## Formation energy and minimum direct gap of crystals of space group Pm

The numbers below are calculated, not measured. They give formation energy and minimum direct gap for 10 crystals of space group Pm, from PBE runs in GPAW. The mean atomic mass is not a result of the runs. It comes from the formula.

| crystal | formation energy (eV/atom) | minimum direct gap (eV) | mean atomic mass (u) |
|---|---|---|---|
| CsLaAl2As2 | −0.495 | 0.393 | 79.27 |
| Ta3SbS10 | −0.508 | 0.333 | 70.37 |
| MgZn3TeSe2S | −0.742 | 0.606 | 67.26 |
| TaSbS5 | −0.392 | 0.411 | 66.14 |
| Al3SbAs2 | −0.356 | 0.913 | 58.76 |
| Si5GeSn2 | 0.097 | 0.409 | 56.31 |
| Al2In2CdHgO8 | −1.720 | 0.577 | 51.76 |
| Mg3Zn4CdO8 | −1.806 | 1.283 | 35.93 |
| ZrSiGeN4 | −0.691 | 1.948 | 35.42 |
| ScAl3N4 | −1.361 | 3.675 | 22.74 |

Mean atomic mass and minimum direct gap tend to go opposite ways. Where the mean atomic mass is higher, the minimum direct gap is usually smaller. Compare MgZn3TeSe2S with Si5GeSn2. MgZn3TeSe2S has a higher mean atomic mass (67.26 u against 56.31 u). Its minimum direct gap, though, is larger: 0.606 eV against 0.409 eV. The largest minimum direct gap in the table belongs to ScAl3N4 (3.675 eV). The smallest belongs to Ta3SbS10 (0.333 eV).